The lattice parameter a and density shown below were computed for 18 crystals of the CsCl type using RPBE in VASP. The mean atomic mass listed in the table follows from the formula alone and was not computed.

```
crystal,a (Å),density (g/cm³),mean atomic mass (u)
LiHg,3.42,8.6,103.8
AlFe,2.89,5.7,41.4
TiCo,3.01,6.5,53.4
PbSe,3.83,8.4,143.1
TiAl,3.21,3.8,37.4
YHg,3.77,9.0,144.7
LiF,2.60,2.5,13.0
AlNi,2.92,5.7,42.8
ScAl,3.41,3.0,36.0
PbS,3.70,7.8,119.6
BiS,3.63,8.4,120.5
RuSi,2.95,8.4,64.6
YSb,3.84,6.2,105.3
InPd,3.34,9.9,110.6
AlRu,3.02,7.7,64.0
HfGe,3.38,10.8,125.6
CuPd,3.05,10.0,85.0
PbTe,4.05,8.3,167.4
```

- Of all entries, PbTe shows the largest lattice parameter a and LiF the smallest.
- A higher mean atomic mass generally goes along with a larger lattice parameter a in this set.
- An example of an exception is provided by RuSi and ScAl. The mean atomic mass is higher for RuSi (64.6 u) than for ScAl (36.0 u), but the lattice parameter a is smaller for RuSi, at 2.95 Å against 3.41 Å.
- Another exception is found in HfGe and YSb. Here HfGe has the higher mean atomic mass, 125.6 u against 105.3 u for YSb, while its lattice parameter a of 3.38 Å is smaller than that of YSb, which is 3.84 Å.
- The series PbS 3.70 Å, PbSe 3.83 Å, PbTe 4.05 Å shows the lattice parameter a rising at every step as one element descends its group.
- The mean lattice parameter a is 3.86 Å among the 3 crystals that contain lead and 3.23 Å among the remaining ones.